The table holds calculated density and lattice parameter a. It covers 6 crystals of space group Aea2. The calculations used SevenNet-0 in SevenNet. Mean atomic mass comes from the chemical formula alone, not from the calculations.

```
crystal,density (g/cm³),a (Å),mean atomic mass (u)
WBi2O6,8.9,5.495,77.53
LaYTe2O2,6.3,6.105,85.84
AuSi2Pb2,9.5,6.557,133.51
AuSn2Sb2,8.4,6.507,135.58
Ga2AuPb2,10.0,6.535,150.16
AuGe2Pb2,10.1,6.727,151.33
```

The density is highest for AuGe2Pb2, 10.1 g/cm³, and lowest for LaYTe2O2, 6.3 g/cm³. In most cases a larger lattice parameter a goes with a higher density. This is a tendency, not a law. An exception: LaYTe2O2 has a larger lattice parameter a than WBi2O6 (6.105 Å against 5.495 Å). Its density is lower all the same (6.3 g/cm³ against 8.9 g/cm³). For the 3 crystals that contain lead, the density averages 9.9 g/cm³. The remaining crystals average 7.9 g/cm³.